What follows is a table of 13 sheets that contain molybdenum together with their electron affinity, band gap and ionisation energy, each value calculated with LDA in GPAW 26.7.0.

```
crystal	form	electron affinity (eV)	band gap (eV)	ionisation energy (eV)
WMoSeS3	single layer	4.100	1.8	5.88
WMo3Se2S6	single layer	4.140	1.8	5.93
MoSe2	2 layers	4.215	1.1	5.30
WMoSe3S	single layer	3.906	1.7	5.58
MoS2	4 layers	4.608	0.9	5.46
MoTe2	parallel, Te over Te	4.036	1.1	5.13
WMo3Te8	single layer	3.890	1.2	5.11
W3MoSe2S6	single layer	4.009	1.8	5.83
MoTeS	4 layers	5.233	0.0	5.30
HfNb2MoSe4S4	single layer	5.866	0.2	6.06
Cu2MoS4	single layer	4.670	1.2	5.90
W3MoTe8	single layer	3.787	1.2	5.02
MoTeSe	2 layers	3.806	0.6	4.36
```

The largest electron affinity in this set belongs to HfNb2MoSe4S4 (5.866 eV), and the smallest electron affinity belongs to W3MoTe8 (3.787 eV). Comparing the columns shows that a higher ionisation energy mostly accompanies a larger electron affinity, even if the pattern has exceptions. The comparison between MoTeS and WMoSeS3 departs from this pattern, since MoTeS has the larger electron affinity, 5.233 eV against 4.100 eV, while its ionisation energy is lower, 5.30 eV against 5.88 eV. If the crystals that contain tungsten are taken separately, their 6 values of electron affinity average 3.972 eV, whereas the others average 4.633 eV.